Below are calculated distance to the site's neighbours and change in volume per atom for 9 antimony-doped crystals that contain oxygen. Method: PBEsol, program: VASP.

| crystal | crystal structure | defect | mean distance to neighbours (Å) | change in volume (%) |
|---|---|---|---|---|
| Mg2SiO4 | spinel | Sb-doped, cell of 28 atoms | 1.99 | 6.310 |
| ZnAl2O4 | spinel | Sb-doped, cell of 28 atoms | 2.15 | 5.882 |
| LiNbO3 | R3c | Sb-doped, cell of 40 atoms | 2.25 | 4.541 |
| Cu2GeO4 | I4_1/amd | Sb-doped, cell of 28 atoms | 1.97 | 2.769 |
| NbO | Pm-3m | Sb-doped, cell of 24 atoms | 2.25 | 2.455 |
| SiSn3O8 | R-3 | Sb-doped, cell of 24 atoms | 2.12 | 1.548 |
| La4Se3O4 | Amm2 | Sb-doped, cell of 33 atoms | 3.34 | 1.120 |
| Ca6GeSnO2 | Fm-3m | Sb-doped, cell of 40 atoms | 3.41 | 0.688 |
| BaTi2PbO6 | I4mm | Sb-doped, cell of 40 atoms | 2.56 | 0.646 |

Sb-doped Ca6GeSnO2 has the largest distance to the site's neighbours in the table at 3.41 Å, and Sb-doped Cu2GeO4 the smallest at 1.97 Å. There is a rough inverse trend. A larger distance to the site's neighbours usually comes with a smaller change in volume per atom. Compare Sb-doped LiNbO3 and Sb-doped SiSn3O8: Sb-doped LiNbO3 has a distance to the site's neighbours of 2.25 Å and Sb-doped SiSn3O8 one of 2.12 Å, so Sb-doped LiNbO3 has the larger distance to the site's neighbours. Its change in volume per atom is larger, though: 4.541 % for Sb-doped LiNbO3, 1.548 % for Sb-doped SiSn3O8. A further exception: Sb-doped ZnAl2O4 has a larger distance to the site's neighbours than Sb-doped Cu2GeO4 (2.15 Å and 1.97 Å), and still its change in volume per atom of 5.882 % is larger than the 2.769 % of Sb-doped Cu2GeO4.